Computed values of the elastic constant C44 and heat capacity at 300 K are given for 13 crystals of three elements. We used PET-OMAD-S within UPET.

```
crystal      structure  C44 (GPa)  isobaric heat capacity at 300 K (J/(K·mol of atoms))
GaCuS2           I-42d       48.5                                                 22.60
LaRu3B2         P6/mmm       82.8                                                 21.83
TaRuSb    half-Heusler       58.8                                                 23.77
NaCaP            P-62m       33.2                                                 24.05
CaCd2Sb2         P-3m1       12.1                                                 25.12
MgZnO2             R3m       36.0                                                 19.34
K3Cu3P2           R-3m       14.9                                                 24.89
ScGaN2            R-3m       77.7                                                 19.72
ScAlO3             R3c      101.9                                                 17.95
Zn2SeS            P3m1       26.1                                                 23.25
YCuO2         P6_3/mmc       37.3                                                 20.32
InAgSe2           R-3m       26.4                                                 25.36
TiIrSb    half-Heusler       50.5                                                 23.46
```

ScAlO3 has the highest elastic constant C44 in the table, at 101.9 GPa. CaCd2Sb2 has the lowest, at 12.1 GPa. A higher heat capacity at 300 K usually goes with a lower elastic constant C44 in this set. TaRuSb and MgZnO2 run against this trend. TaRuSb has the higher heat capacity at 300 K (23.77 J/(K·mol of atoms) against 19.34 J/(K·mol of atoms)). Yet its elastic constant C44 is higher (58.8 GPa against 36.0 GPa).